### A table of maximum atomic spin moments for crystals that contain manganese

The maximum atomic spin moments shown below were not measured but calculated, with RPBE in SIESTA, for 8 crystals that contain manganese. Before these calculations, the crystal structures had already been relaxed with a different method, PBEsol. The mean atomic mass in the table is not a result of the calculations. It follows directly from the chemical formula.

| crystal | structure | max. spin moment of an atom (μB) | mean atomic mass (u) |
|---|---|---|---|
| VMnO3 | R32 | 4.08 | 30.78 |
| LiMnSnO4 | Pmc2_1 | 3.69 | 34.94 |
| MnCrCoRh | P4/mmm | 3.30 | 67.19 |
| Mn5Se8 | C2/m | 3.10 | 69.73 |
| MnAlFeAu | F-43m | 3.28 | 83.68 |
| MnTe | NiAs type | 3.83 | 91.27 |
| Hf2MnCo | Heusler | 0.25 | 117.71 |
| MnIr3 | P6_3/mmc | 2.21 | 157.90 |

Reading down the column, we find that the maximum atomic spin moment is largest for VMnO3, at 4.08 μB, and smallest for Hf2MnCo, at 0.25 μB. The maximum atomic spin moment and the mean atomic mass generally move in opposite directions here: where the maximum atomic spin moment is larger, the mean atomic mass is usually lower. The comparison of MnTe with MnCrCoRh goes against the trend. Although MnTe has the larger maximum atomic spin moment of the two, 3.83 μB rather than 3.30 μB, its mean atomic mass is higher: 91.27 u against 67.19 u.